The table below lists minimum direct gap, electron affinity and ionisation energy for 8 films that contain oxygen, all calculated with PBE in GPAW. We did not relax the structures in this step. That had already been done with r2SCAN.

| crystal | crystal structure | film | minimum direct gap (eV) | electron affinity (eV) | ionisation energy (eV) |
|---|---|---|---|---|---|
| Au2O3(010) | Fdd2 | 12.8 Å | 0.32 | 5.764 | 6.043 |
| CdO(110) | zinc blende | 7.2 Å | 0.63 | 5.026 | 5.658 |
| AlAgO2(010) | Pna2_1 | 10.3 Å | 1.04 | 4.987 | 5.808 |
| Zn2SnO4(010) | Pbam | 14.6 Å | 1.34 | 4.820 | 6.163 |
| GeO2(101) | rutile | 9.7 Å | 1.76 | 5.322 | 7.081 |
| NaIO4(001) | I4_1/a | 14.7 Å | 2.41 | 5.789 | 8.198 |
| TiO2(10-11) | P6_222 | 3.9 Å | 2.58 | 4.714 | 7.299 |
| NaCNO(11-20) | R3m | 8.6 Å | 4.65 | 1.419 | 6.067 |

NaIO4(001) comes out on top for ionisation energy with 8.198 eV, while CdO(110) sits at the bottom with 5.658 eV. In most cases a higher ionisation energy goes along with a larger minimum direct gap. GeO2(101) goes against this: its ionisation energy is higher than that of NaCNO(11-20) (7.081 eV against 6.067 eV), yet its minimum direct gap is smaller (1.76 eV against 4.65 eV). Close ionisation energy values do not guarantee close minimum direct gap values. Zn2SnO4(010) and NaCNO(11-20) sit at 6.163 eV and 6.067 eV for ionisation energy, but at 1.34 eV and 4.65 eV for minimum direct gap.